Listed below are the calculated mean nearest-neighbour distance, layer spacing and interlayer binding energy of 6 sheets that contain selenium. All values come from rev-vdW-DF2 calculations carried out in CP2K 2026.2.

```json
[
  {"crystal": "InSe", "form": "parallel, Se over In", "mean nearest-neighbour distance (Å)": 2.6869, "layer spacing (Å)": 8.42, "binding energy of the two layers (J/m²)": 0.2640},
  {"crystal": "TaSeS", "form": "parallel, Se over Ta", "mean nearest-neighbour distance (Å)": 2.5178, "layer spacing (Å)": 6.28, "binding energy of the two layers (J/m²)": 0.4127},
  {"crystal": "NbSe2", "form": "parallel, Se over Se", "mean nearest-neighbour distance (Å)": 2.6238, "layer spacing (Å)": 6.94, "binding energy of the two layers (J/m²)": 0.2725},
  {"crystal": "GaInTeSe", "form": "parallel, Se over a hollow", "mean nearest-neighbour distance (Å)": 2.6637, "layer spacing (Å)": 8.36, "binding energy of the two layers (J/m²)": 0.2513},
  {"crystal": "TiSeS", "form": "parallel, S over Se", "mean nearest-neighbour distance (Å)": 2.4663, "layer spacing (Å)": 6.46, "binding energy of the two layers (J/m²)": 0.2564},
  {"crystal": "GeSb2Se4", "form": "turned 180°, Se over Se", "mean nearest-neighbour distance (Å)": 2.8053, "layer spacing (Å)": 14.20, "binding energy of the two layers (J/m²)": 0.2141}
]
```

The interlayer binding energy is highest for TaSeS, at 0.4127 J/m², and lowest for GeSb2Se4, at 0.2141 J/m². On the whole, a higher interlayer binding energy goes together with a smaller layer spacing in this table. The tendency does not hold for every pair. For InSe, the interlayer binding energy is higher than for GaInTeSe (0.2640 J/m² and 0.2513 J/m²), but the layer spacing is larger (8.42 Å and 8.36 Å).